# Crystals that contain nitrogen compared by densities of states near the Fermi level

This memo covers 15 crystals that contain nitrogen. Their densities of states near the Fermi level come from rSCAN calculations run in VASP and are given in the table that follows. Keep in mind that the geometries come from an earlier relaxation with r2SCAN. Unlike the other columns, the mean atomic mass needs no calculation, since the formula alone determines it.

```
crystal            DOS within 0.2 eV of the Fermi level (states/eV per atom)  mean atomic mass (u)
Na4MnSN2 (P4/mmm)                                                       0.24                    26
ZrTi4N5 (I4/m)                                                          0.42                    35
Ti3Mo2C2N3 (R3m)                                                        0.43                    40
Nb3MoCN3 (Pmm2)                                                         0.44                    54
ZrNb2MoN4 (P3m1)                                                        0.31                    54
Zr2N (rutile)                                                           0.44                    65
Ru2N (rutile)                                                           0.85                    72
Ba2VBiN4 (P4mm)                                                         0.16                    74
TiTa2CN2 (Pm)                                                           0.34                    75
WMoN2 (P6_3/mmc)                                                        0.32                    77
Ta2NbN3 (P-62m)                                                         0.11                    83
ZrHf3C3N (Pmmm)                                                         0.16                    85
In3As2N (P3m1)                                                          0.11                    85
Ta3NbN4 (Imm2)                                                          0.03                    86
La2BiN (P4/nmm)                                                         0.08                   125
```

Sorting by density of states near the Fermi level and by mean atomic mass gives broadly opposite orders, since crystals with a higher density of states near the Fermi level tend to have a lower mean atomic mass. A counterexample: Ru2N (density of states near the Fermi level 0.85 states/eV per atom, mean atomic mass 72 u) and Na4MnSN2 (density of states near the Fermi level 0.24 states/eV per atom, mean atomic mass 26 u). The density of states near the Fermi level of Ru2N is higher, yet its mean atomic mass is higher.